Computed defect formation energy and maximum shift of a host atom of point defects in crystals that contain germanium

All values in the following table come from PET-OMAD-S calculations in UPET and give the defect formation energy and maximum shift of a host atom of 12 point defects in crystals that contain germanium.

| crystal | crystal structure | defect | defect formation energy (eV) | max. shift of a host atom (Å) |
|---|---|---|---|---|
| Zn4SiGeO8 | I-4 | Cu interstitial, cell of 29 atoms | 3.2 | 1.2 |
| Si10GeSn | Cm | Ge interstitial, cell of 37 atoms | 3.0 | 0.1 |
| Si2Ge | P3m1 | Si vacancy (site 3 of 8), cell of 35 atoms | 2.6 | 0.8 |
| Ta5Ge3 | I4/mcm | Ta vacancy (11-fold site), cell of 31 atoms | 2.2 | 0.2 |
| SiGe4Sn | C2 | Sn vacancy, cell of 23 atoms | 1.9 | 0.6 |
| GeSb2Te3Se | R3m | Sb interstitial, cell of 29 atoms | 1.5 | 0.9 |
| Si2GeSn | P3m1 | H interstitial, cell of 33 atoms | 0.7 | 0.7 |
| Ge2TeS | Cm | Te-on-S antisite (site 1 of 2), cell of 32 atoms | 0.4 | 0.2 |
| SiGe3 | R3m | Si-on-Ge antisite (next to 3 Ge and 1 Si), cell of 28 atoms | 0.0 | 0.0 |
| Si2Ge2SnC | P3m1 | Si-on-Ge antisite (3-fold site), −2% biaxial strain in the (0001) plane, cell of 54 atoms | 0.0 | 0.0 |
| Si4GeSn5 | R3m | Li interstitial, cell of 31 atoms | -0.3 | 0.1 |
| WSiGe | C2/m | Si-on-Ge antisite, cell of 36 atoms | -0.6 | 0.0 |

On the whole, the maximum shift of a host atom follows the defect formation energy: where the defect formation energy is higher, the maximum shift of a host atom tends to be larger too. The Ge interstitial in Si10GeSn and the H interstitial in Si2GeSn break the pattern: the Ge interstitial in Si10GeSn has the higher defect formation energy of the two (3.0 eV versus 0.7 eV), and still its maximum shift of a host atom (0.1 Å) is smaller than that of the H interstitial in Si2GeSn (0.7 Å). The Cu interstitial in Zn4SiGeO8 shows the highest defect formation energy in this set, 3.2 eV, and the Si-on-Ge antisite in WSiGe the lowest, -0.6 eV.

The defect energies are for neutral defects, with the atoms exchanged with the pure elements.